### Crystals that contain germanium compared by formation energy, volume per atom and density

Here we turn to 8 crystals that contain germanium. Their formation energy, volume per atom and density, as calculated with PBEsol in VASP 6.6.1, are listed in the table that follows. We should add that the mean atomic mass does not come from the calculations, since it is fixed by the chemical formula alone.

\begin{tabular}{lrrrrr}
\hline
crystal & structure & formation energy (eV/atom) & mean atomic mass (u) & volume per atom (Å³) & density (g/cm³) \\
\hline
Cd3Ni4Ge3 & P2/m & -0.1681 & 79.0 & 15.336 & 8.55 \\
GeSn5C2 & R3m & 0.5146 & 86.3 & 21.694 & 6.60 \\
EuGeN2 & P3m1 & -0.4516 & 63.2 & 15.354 & 6.83 \\
Cs2Ge2BrCl5 & Cmmm & -1.3617 & 66.8 & 29.263 & 3.79 \\
Ni4Ir4Si5Ge3 & Pm & -0.5509 & 85.1 & 13.590 & 10.40 \\
ScTaGe2O6 & Pmm2 & -2.2863 & 46.7 & 13.244 & 5.86 \\
CuGe4Te2Se3 & R3m & -0.1295 & 84.6 & 21.704 & 6.47 \\
Y4Mg2Ge3Sb & Amm2 & -0.8350 & 74.4 & 22.565 & 5.47 \\
\hline
\end{tabular}

The formation energy ranges from -2.2863 eV/atom for ScTaGe2O6 up to 0.5146 eV/atom for GeSn5C2. The table suggests that the mean atomic mass generally follows the formation energy: crystals whose formation energy is higher mostly have a mean atomic mass that is higher too. The tendency does not hold for Cd3Ni4Ge3 and Ni4Ir4Si5Ge3. With a higher formation energy (-0.1681 eV/atom against -0.5509 eV/atom), Cd3Ni4Ge3 still has a lower mean atomic mass (79.0 u against 85.1 u).